Computed effective electron mass and band gap of selected crystals of four elements

The table lists the effective electron mass and band gap of 7 crystals of four elements, calculated with LDA in GPAW. Before these calculations, the structures were relaxed with a different method, r2SCAN. Compared with measurements, band gaps from LDA are usually too small.

\begin{tabular}{lrrr}
\hline
crystal & structure & electron mass (mₑ) & band gap (eV) \\
\hline
ZnIn4CdS8 & F-43m & 0.1 & 0.9 \\
LuAlGa2S6 & R3 & 0.2 & 1.1 \\
GeSn2Te2Se & P3m1 & 0.4 & 0.4 \\
LuScSi2O7 & C2/c & 2.6 & 4.3 \\
Rb2Au2I5Cl & Cm & 0.2 & 0.6 \\
ZrHf2GeO8 & Cm & 1.0 & 3.5 \\
Mg2SiSnO6 & Cm & 0.4 & 2.1 \\
\hline
\end{tabular}

LuScSi2O7 has the largest band gap in the table, 4.3 eV, and GeSn2Te2Se has the smallest, 0.4 eV. The band gap and the effective electron mass tend to rise together: a larger band gap usually goes with a larger effective electron mass.

Compared with GeSn2Te2Se, ZnIn4CdS8 has a larger band gap (0.9 eV against 0.4 eV) but a smaller effective electron mass (0.1 mₑ against 0.4 mₑ), which runs against the trend. Grouping the crystals shows that the 3 which contain oxygen reach a mean band gap of 3.3 eV, against 0.8 eV for the others.